Below are 13 films with (110) faces that contain antimony with their mean nearest-neighbour distance, surface energy and band gap. The values come from calculations with PBE, run in VASP.

```
crystal         crystal structure    film  mean nearest-neighbour distance (Å)  surface energy (J/m²)  band gap (eV)
Sb4Te3Se3(110)               C2/m  14.0 Å                               2.7576                    0.2          0.601
Na3Sb(110)                  Fm-3m  10.7 Å                               3.1384                    0.3          0.209
GaSb(110)                  P4/mmm   5.8 Å                               2.8089                    0.2          0.000
MnNiSb(110)          half-Heusler   8.4 Å                               2.4945                    1.2          0.000
BSb(110)              zinc blende   9.3 Å                               2.2515                    1.2          0.155
FeSbO4(110)                I4_1md   4.7 Å                               1.9192                    0.9          0.000
InSb(110)             zinc blende   4.7 Å                               2.8271                    0.3          1.029
Li3Sb(110)                  Fm-3m   4.6 Å                               2.6508                    0.5          0.594
Ga2SbP(110)                Pmn2_1  10.7 Å                               2.4326                    0.4          0.884
ZrCoSb(110)          half-Heusler   6.5 Å                               2.5505                    1.7          0.000
TiCoSb(110)          half-Heusler   8.3 Å                               2.4199                    1.7          0.247
Li2PtSb(110)                F-43m   6.7 Å                               2.6274                    0.7          0.000
TaCoSb(110)          half-Heusler   6.3 Å                               2.5198                    1.1          0.000
```

The surface energy and the mean nearest-neighbour distance tend to move in opposite directions. A higher surface energy mostly goes with a smaller mean nearest-neighbour distance. One exception is ZrCoSb(110). It has a higher surface energy than FeSbO4(110) (1.7 J/m² against 0.9 J/m²), but a larger mean nearest-neighbour distance (2.5505 Å against 1.9192 Å).